### Calculated minimum direct gaps of crystals of space group C2/m

Calculations with HSE06 in VASP 6.6.1 give the minimum direct gaps of 10 crystals of space group C2/m, collected in the table. The crystal structures were relaxed beforehand with rev-vdW-DF2. Mean atomic masses follow from the composition and are not outputs of the calculations.

```
crystal,mean atomic mass (u),minimum direct gap (eV)
GeBiSbTe4,130.5,0.71
HgZnTe2,130.3,0.67
MnBiS3,72.0,1.05
MnPSe3,64.6,2.12
CdSnCl4,62.2,4.16
GeSnCl4,55.5,3.48
ZnSnO2,54.0,2.04
FeTe2C2N2,51.9,2.55
V2PbO6,45.0,3.32
MnPO3,26.8,5.15
```

Crystals with a higher mean atomic mass tend to have a smaller minimum direct gap. CdSnCl4 departs from this trend: its mean atomic mass of 62.2 u exceeds the 51.9 u of FeTe2C2N2, yet its minimum direct gap of 4.16 eV is larger than the 2.55 eV of FeTe2C2N2. At the extremes of minimum direct gap lie MnPO3, with 5.15 eV, and HgZnTe2, with 0.67 eV.